The table below lists the distance to the site's neighbours and change in volume per atom of 15 point defects in crystals that contain boron, calculated with MACE-MPA-0 in MACE.

| crystal | crystal structure | defect | mean distance to neighbours (Å) | change in volume (%) |
|---|---|---|---|---|
| ScBO3 | R-3c | 8.33% N | 1.4190 | 2.13 |
| MgSnB2O6 | R-3 | 12.5% Si | 1.6508 | 0.95 |
| B3PN2 | P3m1 | 25% O | 1.8048 | 0.96 |
| MoB2 | P6_3/mmc | S-doped, cell of 48 atoms | 1.9003 | 1.12 |
| B2PN | Cm | Si-doped, cell of 32 atoms | 1.9661 | 4.56 |
| Co2B | I4/mcm | 25% C | 2.0959 | -1.33 |
| InB3P4 | P-4m2 | 6.25% Se | 2.1176 | 1.78 |
| InBBiAs | R3m | 14.3% Se | 2.2261 | -0.48 |
| YRu3B2 | P6/mmm | 8.33% P | 2.2671 | 1.63 |
| Sc3InB | Pm-3m | C-doped, cell of 35 atoms | 2.2811 | -0.96 |
| YB2 | P6/mmm | Cl-doped, −1% biaxial strain in the (0001) plane, cell of 24 atoms | 2.3234 | 1.98 |
| GaB2As3 | P3m1 | Si-doped, cell of 24 atoms | 2.3281 | 4.40 |
| Al2BAsP2 | I-4m2 | Ge-doped, cell of 30 atoms | 2.4755 | 3.44 |
| MnFe2NiB2 | Fmm2 | Cu-doped, cell of 36 atoms | 2.5152 | 0.64 |
| TaAlB4 | Pmmm | Pb-doped, cell of 24 atoms | 2.6194 | 6.04 |

No consistent tendency linking distance to the site's neighbours to change in volume per atom can be made out from these data. Co2B with 25% C and InB3P4 with 6.25% Se have almost the same distance to the site's neighbours (2.0959 Å and 2.1176 Å), but clearly differ in change in volume per atom (-1.33 % and 1.78 %). The largest distance to the site's neighbours in the table is found for Pb-doped TaAlB4 (2.6194 Å), and the smallest distance to the site's neighbours for ScBO3 with 8.33% N (1.4190 Å).